The table lists maximum shift of a host atom and outward shift of the neighbours for 17 point defects in crystals that contain aluminium. All values were calculated with PET-OMat-S in UPET.

| crystal | crystal structure | defect | max. shift of a host atom (Å) | mean outward shift of neighbours (Å) |
|---|---|---|---|---|
| AlTlSeS | R3m | S vacancy, cell of 27 atoms | 0.362 | 0.36 |
| Ti2AlC | P6_3/mmc | Al-on-C antisite, cell of 32 atoms | 0.264 | 0.26 |
| AlN | wurtzite | Al vacancy, −1.5% biaxial strain in the (0001) plane, cell of 35 atoms | 0.176 | 0.15 |
| Al3Ga2In2Sb7 | R3m | In-on-Al antisite (site 3 of 3), cell of 42 atoms | 0.155 | 0.12 |
| Al5Ni4Cu | P4/m | Al-on-Ni antisite, cell of 30 atoms | 0.137 | 0.12 |
| Al3AsP2 | P3m1 | As-on-Al antisite (next to 1 As and 3 P), −1.2% biaxial strain in the (0001) plane, cell of 24 atoms | 0.169 | 0.12 |
| LaYAl2O6 | R32 | La-on-Y antisite, cell of 40 atoms | 0.110 | 0.11 |
| Al4GaP5 | Imm2 | P-on-Al antisite (site 2 of 2), cell of 30 atoms | 0.049 | 0.02 |
| AlPt5P | P4/mmm | Al vacancy, cell of 27 atoms | 0.025 | -0.01 |
| Al | fcc | Al vacancy, cell of 35 atoms | 0.040 | -0.03 |
| YAlRu3Si | P-6m2 | Al-on-Y antisite, cell of 36 atoms | 0.140 | -0.04 |
| Al2GaN3 | Cm | N vacancy (site 3 of 6), cell of 23 atoms | 0.105 | -0.04 |
| AlGa4PN4 | R3m | N vacancy (site 2 of 4), cell of 29 atoms | 0.071 | -0.05 |
| Al2GaInP4 | R3m | Ga vacancy, cell of 31 atoms | 0.202 | -0.05 |
| Al3GaIn2As6 | C2/m | In vacancy, cell of 35 atoms | 0.506 | -0.07 |
| Sc2AlGaO6 | R3 | Al-on-Sc antisite (site 1 of 2), cell of 40 atoms | 0.159 | -0.12 |
| Ga3AlAs4 | P-43m | Al vacancy, cell of 63 atoms | 0.272 | -0.27 |

In this table the outward shift of the neighbours neither rises nor falls with the maximum shift of a host atom in any clear way.